For 11 crystals of space group Pmm2 that contain arsenic we calculated the density and mean nearest-neighbour distance with PBE in the unnamed code, and the results are in the table below. The mean atomic mass is not a calculated result. It follows directly from the formula.

```
crystal     density (g/cm³)  mean atomic mass (u)  mean nearest-neighbour distance (Å)
NaScBi2As2            6.683                 106.0                                2.909
AlAg6As               8.772                  93.6                                2.870
YGaIn2As4             6.149                  86.0                                2.803
Mg3BiAs               4.246                  71.4                                2.770
NaAsTeS               4.165                  64.4                                2.681
GaInSbAs              5.309                  95.3                                2.625
AlIn3As2P2            4.591                  72.9                                2.526
AlInAsP               4.143                  61.9                                2.476
Ga2In2AsP3            4.594                  67.1                                2.465
Al2In2AsP3            3.885                  56.4                                2.457
AlGaAsP               3.792                  50.7                                2.424
```

On the whole, the mean atomic mass and the mean nearest-neighbour distance go up together: a higher mean atomic mass tends to come with a larger mean nearest-neighbour distance. GaInSbAs and YGaIn2As4 go the other way. Although the mean atomic mass of GaInSbAs (95.3 u) is higher than that of YGaIn2As4 (86.0 u), the mean nearest-neighbour distance of GaInSbAs (2.625 Å) is smaller than that of YGaIn2As4 (2.803 Å). The largest mean nearest-neighbour distance in the table belongs to NaScBi2As2 (2.909 Å), the smallest mean nearest-neighbour distance to AlGaAsP (2.424 Å). Whether all of these crystals can be made is not something these calculations show, and a few of them exist only on paper.